This data set lists the minimum optical phonon frequency and Young's modulus of 17 crystals of space group Pmm2, all calculated with LDA in CP2K.

| crystal | min. optical phonon at Γ (cm⁻¹) | Young's modulus (GPa) |
|---|---|---|
| CdHgSeS | 29.3 | 44 |
| AlBSbAs | 84.2 | 131 |
| In4Sb3P | 37.0 | 63 |
| GaInBiAs | 32.2 | 63 |
| GeSnTeSe | 29.5 | 48 |
| Cu3Ag3Sn2 | 57.6 | 84 |
| Al4SbAsP2 | 72.0 | 107 |
| SiGe2Pb | 58.9 | 100 |
| GaSb3As3P | 50.6 | 61 |
| ZnSn3O4 | 65.1 | 55 |
| HgPb3Te3S | 24.4 | 56 |
| GaInSbAs | 47.2 | 76 |
| Hg4TeSe3 | 17.3 | 40 |
| GaIn3Sb2As2 | 36.6 | 66 |
| AlInAsP | 79.0 | 96 |
| GaInSbP | 48.0 | 83 |
| B4SbAsP2 | 140.9 | 310 |

Of all entries, B4SbAsP2 has the highest minimum optical phonon frequency, at 140.9 cm⁻¹, while Hg4TeSe3 has the lowest minimum optical phonon frequency, at 17.3 cm⁻¹. As a rule, though not without exceptions, the crystals whose Young's modulus is higher are also those whose minimum optical phonon frequency is higher.

One departure from this trend is GaInSbAs: its Young's modulus of 76 GPa is higher than that of ZnSn3O4 (55 GPa), yet its minimum optical phonon frequency, 47.2 cm⁻¹, is lower than the 65.1 cm⁻¹ of ZnSn3O4. The mean minimum optical phonon frequency is 23.7 cm⁻¹ among the 3 crystals that contain mercury and 59.9 cm⁻¹ among the rest.

The calculations say nothing about whether each of these crystals can be made, and a number of them exist only on paper.